This table gives calculated values of mean nearest-neighbour distance and surface energy for 13 films with (10-10) faces. The calculations were done with SevenNet-l3i5+D3(BJ) in SevenNet 0.13.0.

```
crystal         crystal structure    film  mean nearest-neighbour distance (Å)  surface energy (J/m²)
Na2MgPb(10-10)           P6_3/mmc  17.8 Å                                 3.07                   0.60
CsCdBr3(10-10)           P6_3/mmc   6.6 Å                                 2.97                   0.14
InSb(10-10)              wurtzite   7.9 Å                                 2.83                   0.43
ZnTe(10-10)                P6_3mc  12.4 Å                                 2.58                   0.65
CdS(10-10)               wurtzite  10.7 Å                                 2.49                   0.49
GaInS3(10-10)                 R32   3.7 Å                                 2.38                   0.23
AlP(10-10)               wurtzite  13.4 Å                                 2.33                   1.05
GaP(10-10)               wurtzite   9.9 Å                                 2.32                   0.88
InN(10-10)               wurtzite  12.3 Å                                 2.13                   1.45
ZnO(10-10)               wurtzite   5.7 Å                                 1.90                   1.08
Si5PbC6(10-10)               P31m   9.6 Å                                 1.86                   2.95
AlN(10-10)               wurtzite  13.5 Å                                 1.85                   2.61
Al5GaN6(10-10)               P31m   4.7 Å                                 1.84                   2.74
```

The surface energy ranges from 0.14 J/m² for CsCdBr3(10-10) up to 2.95 J/m² for Si5PbC6(10-10). In most cases, a crystal whose surface energy is higher has a smaller mean nearest-neighbour distance. Compared with GaInS3(10-10), Na2MgPb(10-10) has the higher surface energy (0.60 J/m² against 0.23 J/m²), yet its mean nearest-neighbour distance of 3.07 Å is larger than the 2.38 Å of GaInS3(10-10).